**Crystals of space group P2/m that contain sulfur: lattice parameter a and lattice parameter b**

The table lists the lattice parameter a and lattice parameter b of 7 crystals of space group P2/m that contain sulfur, calculated with r2SCAN+rVV10 in VASP 6.6.1.

```
crystal	a (Å)	b (Å)
ReSnS4	5.546	3.387
PtSnS4	5.579	3.613
TiPtS4	5.681	3.489
HfPdS4	5.726	3.587
HfTiS4	5.791	3.524
HfSnS4	5.923	3.633
ZrHfTe2S2	6.548	3.797
```

- As a tendency, the lattice parameter a was larger for crystals with a larger lattice parameter b.
- Against this tendency, the lattice parameter a of PtSnS4 (5.579 Å) was smaller than that of HfTiS4 (5.791 Å), even though its lattice parameter b was larger (3.613 Å against 3.524 Å).
- The largest lattice parameter a was found for ZrHfTe2S2, at 6.548 Å. The smallest lattice parameter a belonged to ReSnS4, at 5.546 Å.